The table below lists the density of states near the Fermi level and volume per atom of 11 crystals of three elements. I calculated all values with r2SCAN in VASP.

```
crystal   structure  DOS within 0.2 eV of the Fermi level (states/eV per atom)  volume per atom (Å³)
GeSn2C        P-4m2                                                       0.09                 21.93
Ge2Sn5C3        R3m                                                       0.19                 21.39
In2AsN        P-4m2                                                       0.09                 21.35
ThPt2Ge2     P4/nmm                                                       0.36                 19.06
Zr2SeC     P6_3/mmc                                                       0.19                 16.51
NbAlCo2     Heusler                                                       0.21                 13.04
Ni3PtSi4         Pm                                                       0.27                 12.73
Zn2CuO3        P3m1                                                       0.49                 11.67
ZrNb3N4       Pm-3m                                                       0.46                 11.25
Ni4SiGe       P-6m2                                                       0.55                 11.10
WMo3N4        P-6m2                                                       0.51                 10.16
```

The 3 crystals that contain carbon average 0.16 states/eV per atom in density of states near the Fermi level. The remaining ones average 0.37 states/eV per atom. As a rule of thumb, the volume per atom and the density of states near the Fermi level pull in opposite directions here: where the volume per atom is larger, the density of states near the Fermi level tends to be lower. The rule does not hold for ThPt2Ge2 compared with NbAlCo2. Its volume per atom is larger (19.06 Å³ versus 13.04 Å³), but its density of states near the Fermi level is higher (0.36 states/eV per atom versus 0.21 states/eV per atom).